Data on birefringence and band gap for crystals that contain arsenic

This table contains calculated birefringence and band gap for 6 crystals that contain arsenic. Method: LDA. Program: the unnamed code. Unlike the other quantities, the mean atomic mass requires no calculation beyond the formula.

| crystal | structure | mean atomic mass (u) | birefringence, extraordinary less ordinary index | band gap (eV) |
|---|---|---|---|---|
| SrBiAsO6 | P312 | 52 | -0.345 | 1.781 |
| CaBiAsO6 | P312 | 47 | -0.340 | 1.755 |
| BaBiAsO6 | P312 | 57 | -0.306 | 1.819 |
| AlAs | zinc blende | 51 | 0.000 | 1.323 |
| MgBe2As2 | P-3m1 | 38 | 0.049 | 0.282 |
| LaAsO4 | I4_1/amd | 46 | 0.104 | 4.129 |

The birefringence is highest for LaAsO4 (0.104) and lowest for SrBiAsO6 (-0.345). Crystals with a higher birefringence tend to have a lower mean atomic mass. The tendency does not hold in every case. Compare BaBiAsO6 and SrBiAsO6: the former has the higher birefringence (-0.306 against -0.345), but its mean atomic mass is higher (57 u against 52 u). The values CaBiAsO6 -0.340, SrBiAsO6 -0.345, BaBiAsO6 -0.306 show that the birefringence does not follow the group order in one direction. Among the 3 crystals that contain bismuth, the birefringence averages -0.330. The other crystals average 0.051. As a rule, LDA gives band gaps smaller than those measured.